### Point defects in crystals that contain carbon: distance to the site's neighbours and change in volume per atom

This table holds calculated distance to the site's neighbours and change in volume per atom for 9 point defects in crystals that contain carbon. The method was PBE, and the program Quantum ESPRESSO.

```
crystal,crystal structure,defect,mean distance to neighbours (Å),change in volume (%)
Zr3HfC2N2,Cm,25% S,2.499,5.546
SiC,P3m1,20% B,2.016,4.082
MgCdC2O6,R-3,"Ca-doped, cell of 40 atoms",2.307,3.722
ZrHf2CN,R3m,25% B,2.332,1.231
TaC,I4/mmm,"F-doped, −2% biaxial strain in the (001) plane, cell of 32 atoms",2.424,1.022
TiC,P6_3/mmc,"B-doped, cell of 32 atoms",2.164,0.941
Zr4CN3,R-3m,"Hf-doped, cell of 32 atoms",2.305,-0.239
Zr2Hf2WC5,R-3m,20% N,2.324,-1.410
LiBC5,Amm2,16.7% Ni,2.393,-1.556
```

The largest distance to the site's neighbours in the table is that of Zr3HfC2N2 with 25% S, at 2.499 Å, and the smallest is that of SiC with 20% B, at 2.016 Å. Within this set, the change in volume per atom gives no clear indication of the distance to the site's neighbours.